### Calculated band gaps for crystals that contain sodium

For 9 crystals that contain sodium we calculated band gaps with PBEsol, using GPAW 26.7.0 with local orbitals, and collected the results in the table. The geometries were taken from an earlier relaxation with r2SCAN. The mean atomic mass is fixed by the chemical formula rather than computed.

| crystal | structure | mean atomic mass (u) | band gap (eV) |
|---|---|---|---|
| Na3Y3Se2S4 | P-1 | 51.8 | 2.03 |
| NaYS2 | R-3m | 44.0 | 2.18 |
| KNaH2S2 | Pm | 21.4 | 2.85 |
| NaYSeS | Cm | 55.7 | 1.95 |
| NaSr2SiI | P4mm | 70.6 | 0.00 |
| NaBeBi | P6_3/mmc | 80.3 | 0.79 |
| NaSr2SiBr | P4mm | 61.2 | 0.00 |
| NaYSe2 | R-3m | 67.5 | 1.78 |
| NaSr2SiCl | P4mm | 52.4 | 0.00 |

In most pairs, the crystal with the larger band gap has the lower mean atomic mass. NaYSe2 and NaSr2SiCl go against this. The band gap is 1.78 eV for NaYSe2 and 0.00 eV for NaSr2SiCl, while the mean atomic mass is 67.5 u for NaYSe2 and 52.4 u for NaSr2SiCl, so NaYSe2 has the higher mean atomic mass despite its larger band gap. Of the crystals in the table, 3 contain silicon. Their mean band gap is 0.00 eV, and that of the others is 1.93 eV.